## Density, longitudinal speed of sound, shear modulus and volume per atom of crystals of four elements

Listed below are the density, longitudinal speed of sound, shear modulus and volume per atom of 15 crystals of four elements, as calculated with SevenNet-l3i5 in SevenNet 0.13.0.

| crystal | structure | density (g/cm³) | longitudinal speed of sound (km/s) | shear modulus (GPa) | volume per atom (Å³) |
|---|---|---|---|---|---|
| Cu2HgSnTe4 | Aem2 | 6.39 | 3.1 | 13.94 | 31.06 |
| AlGaCdTe4 | I-4 | 5.04 | 2.9 | 13.99 | 33.89 |
| Cd4Te2SeS | P4/mmm | 6.60 | 3.7 | 23.50 | 25.66 |
| Ga4In2As3P3 | Cm | 4.76 | 4.7 | 33.66 | 24.02 |
| Sc2NbCoO6 | C2/m | 4.48 | 5.6 | 37.47 | 12.51 |
| LaYSi2O7 | C2/c | 4.20 | 6.6 | 43.98 | 14.22 |
| HfSiN2O | Cc | 5.43 | 6.3 | 49.44 | 15.34 |
| TaNbAl2O8 | I-4 | 6.35 | 6.7 | 49.60 | 9.93 |
| Ca2HfTeO6 | C2/m | 5.86 | 6.2 | 64.72 | 13.66 |
| HfTiCrN3 | P3m1 | 8.85 | 5.7 | 66.24 | 10.02 |
| HfNbAlC | P-6m2 | 8.14 | 5.3 | 66.96 | 15.83 |
| MgZnGa4O8 | F-43m | 5.45 | 6.9 | 70.66 | 10.80 |
| Ta2NbSi9C12 | P31m | 5.19 | 7.8 | 91.78 | 11.35 |
| BaSrHf2O6 | Pmc2_1 | 7.79 | 5.9 | 93.52 | 14.45 |
| Ta2NbV2C5 | Immm | 9.69 | 7.2 | 156.44 | 10.57 |

The volume per atom and the longitudinal speed of sound tend to move in opposite directions: where the volume per atom is larger, the longitudinal speed of sound is usually lower. An exception: LaYSi2O7 has a volume per atom of 14.22 Å³ and HfTiCrN3 one of 10.02 Å³, so the volume per atom of LaYSi2O7 is larger. Even so, the longitudinal speed of sound of LaYSi2O7 (6.6 km/s) is higher than that of HfTiCrN3 (5.7 km/s). The longitudinal speed of sound is highest for Ta2NbSi9C12 (7.8 km/s) and lowest for AlGaCdTe4 (2.9 km/s).